Mean nearest-neighbour distance and surface energy of films with (11-20) faces

For 14 films with (11-20) faces, the mean nearest-neighbour distance and surface energy were calculated with PBEsol using VASP. The values are given below.

| crystal | crystal structure | film | mean nearest-neighbour distance (Å) | surface energy (J/m²) |
|---|---|---|---|---|
| Pb5SeS4(11-20) | R-3m | 8.4 Å | 2.7401 | 0.36 |
| YCuO2(11-20) | R-3m | 3.5 Å | 1.8690 | 0.86 |
| Bi(11-20) | R-3m | 6.8 Å | 2.9270 | 0.48 |
| MgZnCd3Te5(11-20) | R3m | 6.8 Å | 2.7133 | 0.31 |
| CuAgBr2(11-20) | R3m | 4.1 Å | 2.3956 | 0.10 |
| Ga2AsP(11-20) | P3m1 | 9.8 Å | 2.3653 | 0.67 |
| Li2NbBiO6(11-20) | R-3 | 5.2 Å | 1.9402 | 0.90 |
| GaN(11-20) | R-3m | 4.7 Å | 1.6584 | 1.46 |
| Si7C(11-20) | R3m | 5.5 Å | 2.1667 | 1.06 |
| AlGa2P3(11-20) | P3m1 | 7.7 Å | 2.3316 | 0.91 |
| MnTe(11-20) | NiAs type | 6.2 Å | 2.6644 | 0.65 |
| MgSiAs2(11-20) | P3m1 | 6.0 Å | 2.4019 | 0.42 |
| CeTiS2(11-20) | R-3m | 7.5 Å | 2.4664 | 1.11 |
| SiC(11-20) | NiAs type | 5.7 Å | 1.8683 | 1.86 |

Surface energy and mean nearest-neighbour distance run roughly against each other: the crystals with a higher surface energy mostly have a smaller mean nearest-neighbour distance. Exceptions exist, such as Bi(11-20) compared with CuAgBr2(11-20). The surface energy of Bi(11-20) (0.48 J/m²) is higher than that of CuAgBr2(11-20) (0.10 J/m²), but its mean nearest-neighbour distance (2.9270 Å) is larger than 2.3956 Å. Of all entries, Bi(11-20) has the largest mean nearest-neighbour distance, at 2.9270 Å, while GaN(11-20) has the smallest mean nearest-neighbour distance, at 1.6584 Å.